### Calculated density, volume per atom and formation energy for crystals of three elements

This table reports the density, volume per atom and formation energy of 9 crystals of three elements, calculated with PBEsol using the unnamed code.

| crystal | density (g/cm³) | volume per atom (Å³) | formation energy (eV/atom) |
|---|---|---|---|
| Si3Ge2C7 (Cm) | 3.9 | 11.21 | 0.568 |
| ScAl3C3 (P-6m2) | 2.9 | 13.33 | 0.270 |
| Al4CuW (Cmme) | 6.1 | 16.17 | 0.046 |
| In2AuSn (P-6m2) | 9.5 | 23.72 | -0.045 |
| MoSiGe (Fdd2) | 7.8 | 14.04 | -0.307 |
| SrSiP (R3) | 3.6 | 22.78 | -0.490 |
| Ca3BN3 (P4/mmm) | 2.9 | 14.27 | -1.156 |
| GeSn3O8 (Immm) | 6.7 | 11.49 | -1.710 |
| Zr2HfO6 (P-3m1) | 7.8 | 10.78 | -3.481 |

- Of all entries, Zr2HfO6 has the smallest volume per atom at 10.78 Å³, whereas In2AuSn reaches 23.72 Å³, the largest volume per atom listed.
- No clear relation between the volume per atom and the formation energy is apparent in this table.
- Splitting the table into the 3 crystals that contain germanium and the rest gives mean values of volume per atom of 12.25 Å³ and 16.84 Å³, respectively.